### Single layers: calculated effective hole mass and band gap

The following values of effective hole mass and band gap for 7 single layers are calculated, not measured. The calculations used vdW-DF-cx as implemented in SIESTA. These calculations start from structures that had already been relaxed with PBE+D3(BJ).

| crystal | hole mass (mₑ) | band gap (eV) |
|---|---|---|
| Sc2Te3 | 0.160 | 0.467 |
| Hf3Se2S4 | 0.211 | 0.817 |
| Hf3SeS5 | 0.226 | 0.935 |
| ZrHfS4 | 0.245 | 1.028 |
| Bi2Sb2Te5Se | 0.249 | 0.919 |
| BiSbTeSe2 | 0.470 | 0.975 |
| Bi2Te3 | 0.472 | 1.147 |

Of the crystals listed, Bi2Te3 has the largest band gap (1.147 eV) and Sc2Te3 the smallest (0.467 eV). As a rule, though not always, a larger band gap comes with a larger effective hole mass. Compare Hf3SeS5 and Bi2Sb2Te5Se: the band gap is larger for Hf3SeS5 (0.935 eV as opposed to 0.919 eV), yet the effective hole mass of Hf3SeS5 is smaller, at 0.226 mₑ against 0.249 mₑ. Among the 3 crystals that contain bismuth, the band gap averages 1.014 eV. Among the remaining crystals it averages 0.812 eV.